## Crystals that contain selenium: effective hole mass, effective electron mass and volume per atom

For 8 crystals that contain selenium, the effective hole mass, effective electron mass and volume per atom were calculated with AM05, using SIESTA, and the results are collected in the table.

| crystal | hole mass (mₑ) | electron mass (mₑ) | volume per atom (Å³) |
|---|---|---|---|
| LaCuSeO (P4/nmm) | 0.571 | 0.62 | 17.615 |
| ZnPb3Te3Se (R3m) | 0.518 | 0.52 | 38.583 |
| Li2Se (Pn-3m) | 3.687 | 0.35 | 28.868 |
| Au2Se (Pn-3m) | 0.725 | 0.29 | 29.322 |
| LiInTeSe (I2_12_12_1) | 0.392 | 0.21 | 29.918 |
| MgZn3Te2SeS (Pm) | 0.323 | 0.13 | 26.078 |
| ZnCd3TeSe3 (Amm2) | 0.179 | 0.07 | 28.128 |
| ZnCd3Te2Se2 (Amm2) | 0.161 | 0.07 | 29.550 |

Sorting by effective hole mass does not put the volume per atom values into any recognisable order.